Gallium-doped crystals: calculated substitution energy, maximum atomic spin moment and maximum gap near the Fermi level

This table gives the substitution energy, maximum atomic spin moment and maximum gap near the Fermi level for 8 gallium-doped crystals. The values come from calculations with r2SCAN, done in VASP 6.6.1.

```
crystal     crystal structure                      defect  substitution energy (eV)  max. spin moment of an atom (μB)  max. gap near the Fermi level (eV)
Cd2SiGeO6                  R3  Ga-doped, cell of 40 atoms                       4.5                               0.1                                2.52
Si3N4                   I-43d  Ga-doped, cell of 28 atoms                       3.2                               0.1                                4.50
Cs2PdC2                 P-3m1  Ga-doped, cell of 30 atoms                       2.8                               0.3                                0.92
BeO                  P4_2/mnm  Ga-doped, cell of 32 atoms                       6.6                               0.3                                5.00
Si3Ge2SnN8                 C2  Ga-doped, cell of 28 atoms                       3.2                               0.5                                2.05
TiNiO3                    R-3  Ga-doped, cell of 40 atoms                      -0.7                               1.6                                2.02
Cr2CoO4                spinel  Ga-doped, cell of 28 atoms                      -0.1                               2.9                                0.93
MnS                     I-4m2  Ga-doped, cell of 32 atoms                       1.8                               4.3                                1.67
```

As a tendency, the maximum atomic spin moment is smaller in crystals whose substitution energy is higher. This does not hold for every pair. Ga-doped BeO and Ga-doped Si3N4 go against this tendency. The substitution energy of Ga-doped BeO is higher, 6.6 eV against 3.2 eV. Yet its maximum atomic spin moment is larger, 0.3 μB against 0.1 μB. If only the 3 crystals that contain silicon are counted, the mean maximum atomic spin moment is 0.2 μB. The other crystals give a mean of 1.9 μB. The defect energies assume exchange of atoms with the pure elements. The defects are neutral.